Using SevenNet with SevenNet-l3i5, the shear modulus, Poisson's ratio, longitudinal speed of sound and bulk modulus were calculated for 14 crystals of four elements, and the table below gives the values.

```
crystal      structure  shear modulus (GPa)  Poisson's ratio  longitudinal speed of sound (km/s)  bulk modulus (GPa)
RbAlSiO4          P6_3                39.38           0.2370                                 6.1                61.7
LiSiBSe4           I-4                17.45           0.2565                                 3.7                30.0
Ba2TiTaO6       P4/mmm                88.54           0.2572                                 6.1               152.8
Sr4Li4Al3Sn       P3m1                12.90           0.2655                                 3.8                23.2
Sr2GePbO6        Fm-3m                66.97           0.2778                                 5.7               128.4
BaZr2PbO6         Amm2                62.63           0.2814                                 5.5               122.4
GaIn2Te2Se        P3m1                18.64           0.3093                                 3.3                42.6
Ba2NbRuO6        Fm-3m                71.47           0.3113                                 6.2               165.6
Li2NbAsO6           R3                33.72           0.3146                                 5.4                79.7
Sr2TaRuO6       P4/mmm                69.72           0.3215                                 6.1               172.0
Zn2Ge2As3P          C2                24.28           0.3357                                 4.5                65.8
TiCrAsC            R3m                63.23           0.3391                                 6.4               175.4
MnFeNi3Pt3       P-4m2                72.19           0.3637                                 4.9               240.8
MgAl4SnO8        F-43m                29.95           0.4149                                 7.1               166.0
```

On the whole, a higher longitudinal speed of sound goes with a higher bulk modulus in this table. An exception to the tendency is found in RbAlSiO4 and MnFeNi3Pt3, where the longitudinal speed of sound is higher for RbAlSiO4 (6.1 km/s versus 4.9 km/s) while the bulk modulus of RbAlSiO4 is lower (61.7 GPa versus 240.8 GPa). At one end of the range lies MgAl4SnO8, with a longitudinal speed of sound of 7.1 km/s. At the other lies GaIn2Te2Se, with 3.3 km/s.